# Crystals of space group P-31m, with density and lattice parameter a

Listed: density and lattice parameter a of 10 crystals of space group P-31m, computed with PET-OMat-S+D3(BJ) in UPET. Mean atomic masses are taken from the formulas, not from the calculations.

```
crystal     mean atomic mass (u)  density (g/cm³)  a (Å)
MgSn2Br6                   82.35              4.4   7.16
Zr2HfSe6                   92.75              6.3   6.47
Sc6Ga2InN9                 36.11              5.4   5.49
SrSb2O6                    47.46              5.4   5.33
MgSn2I3Br3                 98.02              4.7   7.38
ZrPt2S6                    74.86              6.1   6.00
ScI3                      106.41              4.7   7.12
YI3                       117.40              4.7   7.44
MgSn2I6                   113.68              5.0   7.59
Zr2PtS6                    63.32              5.0   6.12
```

The lattice parameter a ranges from 5.33 Å for SrSb2O6 to 7.59 Å for MgSn2I6. A tendency is seen: as the mean atomic mass rises, the lattice parameter a mostly rises with it. Against this trend, the lattice parameter a of Zr2HfSe6 (6.47 Å) is smaller than that of MgSn2Br6 (7.16 Å), even though the mean atomic mass of Zr2HfSe6 (92.75 u) is higher than that of MgSn2Br6 (82.35 u). Averaged over the 4 crystals that contain iodine, the lattice parameter a is 7.38 Å. Over the remaining crystals it is 6.09 Å.